Crystals of space group P3m1: volume per atom, elastic constant C12 and elastic constant C11

The rows hold 8 crystals of space group P3m1. Their volume per atom, elastic constant C12 and elastic constant C11 are calculated values, obtained with SevenNet-0 in SevenNet 0.13.0. The mean atomic mass was not computed. It is read off the chemical formula.

| crystal | volume per atom (Å³) | C12 (GPa) | mean atomic mass (u) | C11 (GPa) |
|---|---|---|---|---|
| Zn4TeSe3 | 25.09 | 43.44 | 78.25 | 77 |
| GaCuS2 | 19.39 | 59.63 | 49.35 | 93 |
| MgZn5Se3S3 | 22.39 | 46.38 | 57.02 | 93 |
| Li3LaSeC | 16.02 | 45.10 | 41.79 | 118 |
| Mn3Ni2PtSb3 | 18.33 | 90.05 | 93.62 | 134 |
| MgMnO2 | 13.21 | 67.50 | 27.81 | 146 |
| FeCo4Ni | 10.88 | 95.96 | 58.38 | 202 |
| Al6SbN5 | 13.06 | 114.52 | 29.47 | 248 |

Sort the rows by elastic constant C11, and the volume per atom mostly falls. Exceptions exist. Take Mn3Ni2PtSb3: its elastic constant C11, 134 GPa, is higher than that of Li3LaSeC, 118 GPa. Yet its volume per atom, 18.33 Å³, is larger than that of Li3LaSeC, 16.02 Å³. At the top for elastic constant C11 stands Al6SbN5, with 248 GPa. At the bottom stands Zn4TeSe3, with 77 GPa.